We calculate the density of states near the Fermi level and degree of spin polarisation near the Fermi level of 11 crystals that contain vanadium with SCAN, using VASP 6.6.1, and collect the results below. These calculations use structures previously relaxed with PBE.

```
crystal          DOS within 0.2 eV of the Fermi level (states/eV per atom)  degree of spin polarisation (%)
V3Ga (Pm-3n)                                                           1.2                               41
V3Ga (P6_3/mmc)                                                        0.9                               12
VO2 (rutile)                                                           0.5                              100
VO2 (P4_2/mnm)                                                         0.5                              100
TaVSe5 (Pm)                                                            0.4                               56
HfVP2 (Imm2)                                                           0.4                               41
LiVC2O6 (R32)                                                          0.3                              100
Sr2VO4 (I4/mmm)                                                        0.3                               97
VSe (NiAs type)                                                        0.2                               15
TaVTe8 (P422)                                                          0.2                               22
TiVO4 (Imm2)                                                           0.2                              100
```

The 5 crystals that contain oxygen have a mean degree of spin polarisation near the Fermi level of 99 %, the others 31 %. In this set the density of states near the Fermi level does not follow the degree of spin polarisation near the Fermi level in any clear way.